### Table of calculated distance to the site's neighbours and change in volume per atom for point defects in crystals that contain sulfur

The table below lists the distance to the site's neighbours and change in volume per atom of 8 point defects in crystals that contain sulfur, calculated with PBE+D3(BJ) in VASP.

| crystal | crystal structure | defect | mean distance to neighbours (Å) | change in volume (%) |
|---|---|---|---|---|
| W4Se7S | Pm | 7.14% Bi | 2.8711 | 2.1 |
| Mo4Se5S3 | P3m1 | 11.1% P | 2.4370 | −0.8 |
| MoTeS | Pm | 25% Bi | 2.8519 | −0.4 |
| LiTi3S6 | P-3m1 | Sn-doped, cell of 30 atoms | 2.5751 | 3.7 |
| ReMo3S8 | Pmm2 | Se-doped, cell of 24 atoms | 2.5221 | 1.2 |
| In2SeS | R3m | Cl-doped, cell of 28 atoms | 2.7121 | −0.6 |
| HfSn4Se3S7 | Cm | P-doped, cell of 30 atoms | 2.6109 | −1.6 |
| TiSnSe2S2 | P3m1 | 25% P | 2.6552 | −2.4 |

Of the crystals in the table, W4Se7S with 7.14% Bi has the largest distance to the site's neighbours at 2.8711 Å, and Mo4Se5S3 with 11.1% P the smallest at 2.4370 Å. The change in volume per atom and the distance to the site's neighbours do not appear to be related in any systematic way here.